Table of density of states near the Fermi level and Fermi velocity for crystals of space group P4/mmm that contain lead

For 6 crystals of space group P4/mmm that contain lead, the density of states near the Fermi level and Fermi velocity were calculated with WC, using FLEUR MaX-R8.1, and are given below. The crystal structures had been relaxed with r2SCAN before these calculations.

\begin{tabular}{lrr}
\hline
crystal & DOS within 0.2 eV of the Fermi level (states/eV per atom) & mean Fermi velocity (×10⁵ m/s) \\
\hline
ThPb & 0.766 & 4.277 \\
BaMg2Pb & 0.678 & 4.960 \\
CaMg2Pb & 0.545 & 6.622 \\
SrMg2Pb & 0.517 & 6.329 \\
HgPbSeS & 0.304 & 5.830 \\
ZnPbSeS & 0.221 & 6.934 \\
\hline
\end{tabular}

Crystals with a higher density of states near the Fermi level mostly had a lower Fermi velocity. One counterexample was CaMg2Pb, whose density of states near the Fermi level of 0.545 states/eV per atom was higher than that of HgPbSeS, at 0.304 states/eV per atom. Its Fermi velocity, 6.622 ×10⁵ m/s, was nevertheless higher than the 5.830 ×10⁵ m/s found for HgPbSeS.